The table below lists the minimum direct gaps of 16 crystals of space group R-3m, calculated at the GLLB-SC level with GPAW. Relaxed structures from r2SCAN served as the starting point for these calculations. The mean atomic mass is derived from the formula, not from the calculations.

```json
[
  {"crystal": "CaHfN2", "minimum direct gap (eV)": 2.7, "mean atomic mass (u)": 61.6},
  {"crystal": "NaNbN2", "minimum direct gap (eV)": 2.7, "mean atomic mass (u)": 36.0},
  {"crystal": "Sr2TeSe", "minimum direct gap (eV)": 4.2, "mean atomic mass (u)": 95.5},
  {"crystal": "CdCN2", "minimum direct gap (eV)": 4.0, "mean atomic mass (u)": 38.1},
  {"crystal": "B6P", "minimum direct gap (eV)": 3.8, "mean atomic mass (u)": 13.7},
  {"crystal": "Ba2SeS", "minimum direct gap (eV)": 4.4, "mean atomic mass (u)": 96.4},
  {"crystal": "Ca2TeSe", "minimum direct gap (eV)": 4.0, "mean atomic mass (u)": 71.7},
  {"crystal": "Sr2SeS", "minimum direct gap (eV)": 5.1, "mean atomic mass (u)": 71.6},
  {"crystal": "LiCoO2", "minimum direct gap (eV)": 2.6, "mean atomic mass (u)": 24.5},
  {"crystal": "B6Sb", "minimum direct gap (eV)": 3.2, "mean atomic mass (u)": 26.7},
  {"crystal": "Mg2TeSe", "minimum direct gap (eV)": 2.7, "mean atomic mass (u)": 63.8},
  {"crystal": "YSeF", "minimum direct gap (eV)": 5.3, "mean atomic mass (u)": 62.3},
  {"crystal": "ZrGeO4", "minimum direct gap (eV)": 8.5, "mean atomic mass (u)": 38.0},
  {"crystal": "SrPbTe2", "minimum direct gap (eV)": 2.8, "mean atomic mass (u)": 137.5},
  {"crystal": "Ga4Br7", "minimum direct gap (eV)": 3.2, "mean atomic mass (u)": 76.2},
  {"crystal": "SrHfN2", "minimum direct gap (eV)": 2.3, "mean atomic mass (u)": 73.5}
]
```

ZrGeO4 shows the largest minimum direct gap in the table, at 8.5 eV, whilst SrHfN2 shows the smallest, at 2.3 eV. In this table there is no clear relationship between minimum direct gap and mean atomic mass. The series Mg2TeSe 2.7 eV, Ca2TeSe 4.0 eV, Sr2TeSe 4.2 eV moves one element down its group, and the minimum direct gap rises throughout.